For 11 films with (111) faces that contain nickel, the density of states near the Fermi level and net spin moment per atom were calculated with PBEsol in FLEUR MaX-R8.1 and are given in the table. Prior to these calculations, the structures had been relaxed with PBE.

```
crystal       crystal structure                     film  DOS within 0.2 eV of the Fermi level (states/eV per atom)  net moment per atom (μB)
FeNi3(111)           Cu3Au type                    6.1 Å                                                      0.945                     1.278
Ni2Cu3(111)                   –  10 Å, Ni at the surface                                                      1.043                     0.148
MnNi3(111)           Cu3Au type                    8.2 Å                                                      1.138                     1.321
Fe3Ni(111)           Cu3Au type                    8.3 Å                                                      1.214                     2.161
Ni2Cu(111)                    –  12 Å, Cu at the surface                                                      1.317                     0.366
FeNi2(111)                    –  12 Å, Fe at the surface                                                      1.470                     1.291
Ni2Pd(111)                    –  12 Å, Pd at the surface                                                      1.516                     0.496
Ni6PtGe(111)                  –   8 Å, Ge at the surface                                                      1.581                     0.360
Ni3Pt(111)           Cu3Au type                    8.4 Å                                                      1.715                     0.659
Ni(111)                       –  12 Å, Ni at the surface                                                      1.821                     0.661
Ni3Pd(111)                    –   8 Å, Ni at the surface                                                      1.838                     0.612
```

The net spin moment per atom ranges from 0.148 μB for Ni2Cu3(111) to 2.161 μB for Fe3Ni(111). Sorting by the net spin moment per atom does not bring the density of states near the Fermi level into any recognisable order. For the 3 crystals that contain iron, the net spin moment per atom averages 1.577 μB. The remaining crystals average 0.578 μB.